For each of 8 films with (11-20) faces, the table shows the ionisation energy, electron affinity and band gap. These figures were computed with TPSS, using VASP. The crystal structures were relaxed beforehand with PBEsol.

```
crystal            crystal structure                     film  ionisation energy (eV)  electron affinity (eV)  band gap (eV)
CsKPtC2(11-20)                     –  10 Å, Cs at the surface                     1.7                   0.865          0.879
ScInN2(11-20)                   P3m1                    7.1 Å                     4.5                   3.092          1.403
Ge4SnTe4Se(11-20)                R3m                    6.3 Å                     4.7                   4.240          0.440
Cd3TeSe2(11-20)                 P3m1                    6.6 Å                     5.5                   3.839          1.643
GaAlP2(11-20)                   P3m1                    5.8 Å                     5.7                   4.538          1.207
BeCdSeS(11-20)                   R3m                    5.8 Å                     6.0                   3.629          2.396
InGaZnO4(11-20)                  R3m                    6.6 Å                     6.3                   4.537          1.771
AlGaO3(11-20)                    R3m                    9.2 Å                     6.8                   4.327          2.443
```

As a rule here, the band gap is larger in crystals whose ionisation energy is higher. Not every crystal fits. Ge4SnTe4Se(11-20) has the higher ionisation energy (4.7 eV, against 1.7 eV for CsKPtC2(11-20)) but the smaller band gap (0.440 eV, against 0.879 eV).